This table holds transverse speed of sound and basal-plane product of resistivity and mean free path for 13 crystals that contain ruthenium, all calculated in the unnamed code at the r2SCAN level.

| crystal | transverse speed of sound (km/s) | basal-plane product of resistivity and mean free path (×10⁻¹⁶ Ω m²) |
|---|---|---|
| CuAgIrRu (P3m1) | 2.5 | 5.894 |
| RhRu3 (P-6m2) | 3.8 | 4.822 |
| AgRu3 (P4/mmm) | 3.0 | 4.149 |
| HfRuN (P3m1) | 2.2 | 13.922 |
| Al2RhRu (P4/mmm) | 3.9 | 10.104 |
| Ru2SiGe (P4/mmm) | 3.2 | 14.706 |
| TaAl2Ru3 (P4/mmm) | 3.5 | 14.861 |
| Ta3AlRu2 (P4/mmm) | 2.6 | 10.641 |
| CuAgIrRu (P4mm) | 2.7 | 8.349 |
| Ti2TaRu3 (P4/mmm) | 3.2 | 14.176 |
| TiAlRu (I4mm) | 3.7 | 30.907 |
| TaAlCoRu (P4mm) | 3.0 | 10.930 |
| Ta3Ru2W (P4/mmm) | 2.5 | 11.200 |

No clear link between transverse speed of sound and basal-plane product of resistivity and mean free path appears in these data. Of all entries, Al2RhRu shows the highest transverse speed of sound (3.9 km/s) and HfRuN the lowest (2.2 km/s).